# Bulk modulus and shear modulus of crystals that contain indium: Calculated Values

For 9 crystals that contain indium, the bulk modulus and shear modulus were calculated with PBEsol using VASP 6.6.1, and the table gives the results.

```
crystal      structure  bulk modulus (GPa)  shear modulus (GPa)
AlGa2In3Sb6       P31m                  46                   24
Sc3InN4           C2/m                 203                  135
ScAlIn2O6       P4/mmm                 165                   57
AlGaIn2O6          R-3                 158                   87
Al3In2SbAs4        R3m                  61                   31
VInCd2O6          C2/m                 179                   65
ScInCu2O4         R-3m                 141                   42
In3Br2Cl         P-6m2                  18                    4
GaIn3H12          R-3m                  27                   22
```

In most pairs, the crystal with the higher shear modulus also has the higher bulk modulus. The tendency fails for AlGaIn2O6 and ScAlIn2O6. Although AlGaIn2O6 has the higher shear modulus, 87 GPa against 57 GPa, its bulk modulus of 158 GPa is lower than the 165 GPa of ScAlIn2O6. A mean bulk modulus of 161 GPa holds for the 4 crystals that contain oxygen. The remaining ones average 71 GPa. At 203 GPa, the bulk modulus of Sc3InN4 is the highest in the set, and at 18 GPa, that of In3Br2Cl is the lowest.